**Computed shear modulus, mean nearest-neighbour distance and formation energy of crystals of space group I-4m2**

The table lists the shear modulus, mean nearest-neighbour distance and formation energy of 11 crystals of space group I-4m2. I calculated all values with r2SCAN in VASP.

```json
[
  {"crystal": "Hf2SiGeO8", "shear modulus (GPa)": 107, "mean nearest-neighbour distance (Å)": 1.754, "formation energy (eV/atom)": -3.20},
  {"crystal": "GaB2PN2", "shear modulus (GPa)": 170, "mean nearest-neighbour distance (Å)": 1.782, "formation energy (eV/atom)": -0.40},
  {"crystal": "In2BAsP2", "shear modulus (GPa)": 39, "mean nearest-neighbour distance (Å)": 2.347, "formation energy (eV/atom)": -0.01},
  {"crystal": "Ga3AsP2", "shear modulus (GPa)": 51, "mean nearest-neighbour distance (Å)": 2.382, "formation energy (eV/atom)": -0.49},
  {"crystal": "Al4GaAs3P2", "shear modulus (GPa)": 49, "mean nearest-neighbour distance (Å)": 2.414, "formation energy (eV/atom)": -0.62},
  {"crystal": "Ga2InAs3", "shear modulus (GPa)": 38, "mean nearest-neighbour distance (Å)": 2.496, "formation energy (eV/atom)": -0.41},
  {"crystal": "Mg3Se2S", "shear modulus (GPa)": 19, "mean nearest-neighbour distance (Å)": 2.515, "formation energy (eV/atom)": -1.53},
  {"crystal": "GaIn2As2P", "shear modulus (GPa)": 36, "mean nearest-neighbour distance (Å)": 2.520, "formation energy (eV/atom)": -0.39},
  {"crystal": "Al4GaSb2As3", "shear modulus (GPa)": 40, "mean nearest-neighbour distance (Å)": 2.527, "formation energy (eV/atom)": -0.44},
  {"crystal": "In2CuAsSe2", "shear modulus (GPa)": 25, "mean nearest-neighbour distance (Å)": 2.530, "formation energy (eV/atom)": -0.50},
  {"crystal": "In2AgAsSe2", "shear modulus (GPa)": 17, "mean nearest-neighbour distance (Å)": 2.634, "formation energy (eV/atom)": -0.48}
]
```

Where the mean nearest-neighbour distance is larger, the shear modulus is mostly lower. Against this trend, Al4GaAs3P2 has a shear modulus of 49 GPa, which is higher than the 39 GPa of In2BAsP2, although its mean nearest-neighbour distance of 2.414 Å is larger than the 2.347 Å of In2BAsP2.